In this section we look at 19 crystals that contain tantalum, whose volume per atom and longitudinal speed of sound were calculated with PET-OMat-S in UPET and are given in the table below.

| crystal | structure | volume per atom (Å³) | longitudinal speed of sound (km/s) |
|---|---|---|---|
| TaNbC2 | C2 | 12.3 | 6.460 |
| TaNbP8 | P4/mmm | 17.0 | 6.080 |
| TiTaRe2 | P4mm | 15.9 | 4.941 |
| Ta2NbVN4 | Pmm2 | 10.5 | 7.469 |
| TaWMoP3 | P3m1 | 15.0 | 6.215 |
| TiTaNb2C2 | P3m1 | 13.9 | 5.873 |
| TaW7 | P2/m | 16.4 | 4.904 |
| TaNbCN | Pmma | 11.0 | 6.686 |
| Ta3VO8 | Cmmm | 12.0 | 5.917 |
| TaCu3SeS3 | R3m | 21.6 | 3.619 |
| ZrTaC2 | R-3m | 12.0 | 7.063 |
| Ti2TaNbSi8 | Pmm2 | 14.7 | 6.715 |
| TaNbCN | Pma2 | 11.0 | 6.697 |
| Ta3NiSi4 | Pm | 14.7 | 5.109 |
| TaNbMo3 | R3m | 16.7 | 5.472 |
| HfTa2N3 | P-3m1 | 11.1 | 5.199 |
| TiTaO4 | Pmn2_1 | 11.5 | 6.458 |
| TiTa5C6 | P-3m1 | 11.1 | 6.520 |
| HfTaW2Si4 | Pm | 15.3 | 5.324 |

In the table, TaCu3SeS3 has the largest volume per atom and Ta2NbVN4 the smallest, with values of 21.6 Å³ and 10.5 Å³ respectively. On the whole, crystals with a higher longitudinal speed of sound tend to have a smaller volume per atom, although the trend is not without exceptions. The tendency does not hold for Ti2TaNbSi8 and HfTa2N3. With a higher longitudinal speed of sound (6.715 km/s against 5.199 km/s), Ti2TaNbSi8 still has a larger volume per atom (14.7 Å³ against 11.1 Å³). The 4 crystals that contain nitrogen have a mean volume per atom of 10.9 Å³, while the remaining ones average 14.7 Å³.